The table lists the transverse speed of sound, bulk modulus and Poisson's ratio of 14 crystals of space group Pm, calculated with PET-OMAD-S in UPET 0.3.1.

```
crystal        transverse speed of sound (km/s)  bulk modulus (GPa)  Poisson's ratio
Al2GaInSb3As                                2.2                49.8           0.2892
B12BiSb2As3P6                               4.4               135.9           0.2069
Mg6Te3Se2S                                  1.9                40.6           0.3541
In2AsP                                      2.3                58.9           0.2954
HfSiGeN4                                    3.0               184.0           0.3620
ZrHfSiGe                                    2.9               131.5           0.2680
Al4AsP3                                     3.6                70.7           0.2878
Al3Ga2B3N8                                  5.7               235.6           0.2519
Cu4Bi3SbS8                                  2.0                58.2           0.3187
Li2YSbTeSe3                                 2.0                38.8           0.2719
Cd6Sn2TeSe7                                 1.9                59.3           0.3105
Zr7HfC2N6                                   4.2               232.5           0.2470
ZrTiMo2Si8                                  3.6               147.2           0.2978
Si7C                                        4.8               101.7           0.2561
```

In most cases, a crystal with a higher transverse speed of sound also has a higher bulk modulus. Against this tendency, Si7C has a higher transverse speed of sound than HfSiGeN4 (4.8 km/s against 3.0 km/s) and still a lower bulk modulus (101.7 GPa against 184.0 GPa). A second exception involves Al2GaInSb3As and Cd6Sn2TeSe7. Al2GaInSb3As has the higher transverse speed of sound (2.2 km/s against 1.9 km/s), yet its bulk modulus of 49.8 GPa is lower than the 59.3 GPa found for Cd6Sn2TeSe7. Grouping the crystals helps here: the 3 that contain nitrogen have a mean bulk modulus of 217.4 GPa, the rest a mean of 81.1 GPa.